SIESTA calculations with LDA provided the minimum direct gaps of the 11 crystals of space group Cmc2_1 in the table. Structural relaxation preceded these calculations and was performed with PBEsol. Unlike the other columns, the mean atomic mass is obtained directly from the formula and not from the calculations.

```
crystal    mean atomic mass (u)  minimum direct gap (eV)
Si2N2O                    20.04                     5.12
Ge2N2O                    37.85                     2.84
Zr3N2O3                   43.71                     2.75
MgZn2Se2S                 57.51                     2.02
MgZn2O3                   33.84                     1.64
MgCd2Se2S                 73.19                     1.36
YInPb2Se5                112.55                     1.30
Sr2YInSe5                 85.98                     1.20
MgPb2Se2S                104.78                     1.09
Ba2YInSe5                 97.03                     1.01
Ga2InN3                   49.38                     0.98
```

The minimum direct gap tends to fall as the mean atomic mass rises across the table. YInPb2Se5 departs from this tendency: its mean atomic mass is higher than that of Ga2InN3 (112.55 u against 49.38 u), yet its minimum direct gap is larger (1.30 eV against 0.98 eV). Among the crystals, the 4 that contain oxygen average 3.09 eV in minimum direct gap, against 1.28 eV for the remainder.